# Computed band gap and effective hole mass for crystals of three elements

Below are 10 crystals of three elements with their band gap and effective hole mass, calculated with r2SCAN using the unnamed plane-wave code. All structures had been relaxed with PBEsol before these calculations. The mean atomic mass comes straight from the formula, not from the calculations.

```
crystal    structure  band gap (eV)  mean atomic mass (u)  hole mass (mₑ)
Si3Ge5Sn2         C2          0.711                    68             0.1
Sc3Al2N5        C2/m          0.988                    26             0.4
ScInN2          P3m1          1.155                    47             0.7
NaAgCl2       P4/mmm          1.933                    50             0.7
InBiS3           R3c          1.601                    84             0.8
LaNbO4        Pmc2_1          3.189                    49             1.3
YNbO4           P2_1          3.044                    41             1.8
ScTaO4          Cmmm          3.085                    48             2.1
Mg5ZnO6           Cm          3.315                    24             2.5
Hf3Si3N8         P-6          2.788                    52             3.5
```

By effective hole mass, Hf3Si3N8 comes out on top with 3.5 mₑ and Si3Ge5Sn2 at the bottom with 0.1 mₑ. On the whole, the effective hole mass and the band gap rise together, though not in every case. Compare Hf3Si3N8 and LaNbO4. The effective hole mass is 3.5 mₑ for Hf3Si3N8 and 1.3 mₑ for LaNbO4, so Hf3Si3N8 has the larger effective hole mass. Still, its band gap of 2.788 eV is smaller than the 3.189 eV of LaNbO4.